Below are 10 crystals that contain magnesium. The formation energy, band gap and mean nearest-neighbour distance shown for them are mBEEF results from VASP 6.6.1. The mean atomic mass is the exception among the columns. It follows from the formula alone.

```json
[
  {"crystal": "MgTaVO6 (Cm)", "formation energy (eV/atom)": -2.8337, "mean atomic mass (u)": 39, "band gap (eV)": 2.80, "mean nearest-neighbour distance (Å)": 1.8045},
  {"crystal": "Mg7Pd3 (Im-3m)", "formation energy (eV/atom)": -0.5053, "mean atomic mass (u)": 49, "band gap (eV)": 0.00, "mean nearest-neighbour distance (Å)": 2.6996},
  {"crystal": "MgCd2HgS4 (I-42m)", "formation energy (eV/atom)": -0.8243, "mean atomic mass (u)": 72, "band gap (eV)": 1.85, "mean nearest-neighbour distance (Å)": 2.4912},
  {"crystal": "Mg2Sc6O (Fm-3m)", "formation energy (eV/atom)": -0.6855, "mean atomic mass (u)": 37, "band gap (eV)": 0.00, "mean nearest-neighbour distance (Å)": 2.4599},
  {"crystal": "MgSiSbAs (I2_12_12_1)", "formation energy (eV/atom)": -0.2253, "mean atomic mass (u)": 62, "band gap (eV)": 1.28, "mean nearest-neighbour distance (Å)": 2.4970},
  {"crystal": "MgV2O6 (C2/m)", "formation energy (eV/atom)": -2.6805, "mean atomic mass (u)": 25, "band gap (eV)": 2.81, "mean nearest-neighbour distance (Å)": 1.7361},
  {"crystal": "MgTi2O5 (Cmcm)", "formation energy (eV/atom)": -3.3080, "mean atomic mass (u)": 25, "band gap (eV)": 3.33, "mean nearest-neighbour distance (Å)": 1.8813},
  {"crystal": "MgCu2SiS4 (I-42m)", "formation energy (eV/atom)": -0.8063, "mean atomic mass (u)": 38, "band gap (eV)": 2.36, "mean nearest-neighbour distance (Å)": 2.2192},
  {"crystal": "MgFe3O4 (Pm-3m)", "formation energy (eV/atom)": -1.6142, "mean atomic mass (u)": 32, "band gap (eV)": 0.00, "mean nearest-neighbour distance (Å)": 2.1347},
  {"crystal": "Mg3FeO4 (Pm-3m)", "formation energy (eV/atom)": -2.5051, "mean atomic mass (u)": 24, "band gap (eV)": 0.00, "mean nearest-neighbour distance (Å)": 2.1131}
]
```

In the table, Mg7Pd3 has the largest mean nearest-neighbour distance. That value is 2.6996 Å. At the other end sits MgV2O6, with 1.7361 Å. The formation energy and the mean nearest-neighbour distance tend to move together. A higher formation energy usually comes with a larger mean nearest-neighbour distance. There can be exceptions. Compare MgV2O6 with MgTi2O5. The formation energy is -2.6805 eV/atom for MgV2O6 and -3.3080 eV/atom for MgTi2O5. The mean nearest-neighbour distance is 1.7361 Å for MgV2O6 and 1.8813 Å for MgTi2O5. So here the trend breaks, since the mean nearest-neighbour distance of MgV2O6 is smaller.

A word of caution. Some of these crystals exist only on paper. Calculations of this kind cannot tell whether they can be made.